### Computed effective electron mass, band gap and effective hole mass for a set of single layers

The following table contains calculated values of effective electron mass, band gap and effective hole mass for 7 single layers. The calculations were carried out in FLEUR MaX-R8.1 with PBE. The structures were not relaxed in these calculations. They had already been relaxed with PBEsol.

| crystal | electron mass (mₑ) | band gap (eV) | hole mass (mₑ) |
|---|---|---|---|
| PbCl2 | 0.425 | 3.068 | 1.9 |
| GaBCO | 0.487 | 1.429 | 0.4 |
| NaBiCl4 | 0.600 | 2.876 | 2.3 |
| WO2 | 0.372 | 1.460 | 0.8 |
| SrIBr | 0.680 | 4.492 | 0.9 |
| ScBCO | 1.075 | 0.480 | 0.4 |
| SnIBr | 0.287 | 2.192 | 1.1 |

A larger band gap mostly goes with a larger effective hole mass in this table, but not in every case. Not all crystals follow the trend, as SrIBr and NaBiCl4 show. The band gap is larger for SrIBr (4.492 eV versus 2.876 eV), but the effective hole mass of SrIBr, 0.9 mₑ, is smaller than that of NaBiCl4, 2.3 mₑ.

The band gap ranges from 0.480 eV for ScBCO to 4.492 eV for SrIBr. For the 3 crystals that contain oxygen, the band gap averages 1.123 eV. The remaining crystals average 3.157 eV.